Here we list band gaps for 12 crystals of two elements. The calculations used LDA and were run in the unnamed plane-wave code. The mean atomic mass is not a calculated result. It follows from the formula.

```
crystal           mean atomic mass (u)  band gap (eV)
ZnAu (CsCl type)                   131            0.0
CdC2 (I4/mmm)                       45            3.2
InS (Pnnm)                          73            0.7
PtAs2 (Pa-3)                       115            0.3
MoS2 (R-3m)                         53            0.0
YIr2 (Fd-3m)                       158            0.0
LiCl (CsCl type)                    21            4.5
BaBr2 (Pnma)                        99            3.9
LaPd3 (Pm-3m)                      115            0.0
Ta2Se (P4/nmm)                     147            0.0
MoS2 (P-6m2)                        53            1.0
SnO2 (Pbcn)                         50            1.5
```

In most cases, the band gap is smaller where the mean atomic mass is higher. This is a tendency, not a rule. One exception is PtAs2. It has a higher mean atomic mass than MoS2 (R-3m) (115 u against 53 u), but its band gap is larger (0.3 eV against 0.0 eV).

Measured band gaps are usually larger than those calculated with LDA.